Longitudinal speed of sound and maximum zone-centre phonon frequency without LO shift of crystals of three elements

For 13 crystals of three elements, the longitudinal speed of sound and maximum zone-centre phonon frequency without LO shift were calculated with SevenNet-0 using SevenNet, and the results are collected in the table.

| crystal | longitudinal speed of sound (km/s) | max. phonon at Γ, no LO shift (cm⁻¹) |
|---|---|---|
| ScAlO3 (R3m) | 9.06 | 671.3 |
| MgSiO3 (Imm2) | 8.46 | 863.8 |
| WMo3C4 (Pmm2) | 7.28 | 651.7 |
| Nb4CN3 (Cmmm) | 6.95 | 570.5 |
| Zr3Hf2O10 (C2/m) | 6.81 | 627.0 |
| TaSiC2 (P6_3mc) | 6.08 | 791.9 |
| MgCuO2 (Pm) | 5.49 | 540.5 |
| Mg3Cu5O8 (Pm) | 5.49 | 509.6 |
| Zr2GaC (P6_3/mmc) | 5.29 | 493.6 |
| Si5GeSn2 (P-42m) | 5.07 | 390.1 |
| GaSbO4 (P3_121) | 3.12 | 802.8 |
| TlPbBr3 (Pnma) | 1.83 | 110.3 |
| TiSn3Te8 (R-3m) | 1.65 | 160.6 |

Of the crystals in the table, MgSiO3 had the highest maximum zone-centre phonon frequency without LO shift, at 863.8 cm⁻¹, and TlPbBr3 the lowest maximum zone-centre phonon frequency without LO shift, at 110.3 cm⁻¹. A higher maximum zone-centre phonon frequency without LO shift tended to go with a higher longitudinal speed of sound in this set. Comparing GaSbO4 with Nb4CN3 went against the tendency: the maximum zone-centre phonon frequency without LO shift of GaSbO4 was higher (802.8 cm⁻¹ against 570.5 cm⁻¹), yet its longitudinal speed of sound was lower (3.12 km/s against 6.95 km/s). A mean maximum zone-centre phonon frequency without LO shift of 669.2 cm⁻¹ was found for the 6 crystals that contain oxygen, and one of 452.7 cm⁻¹ for all others.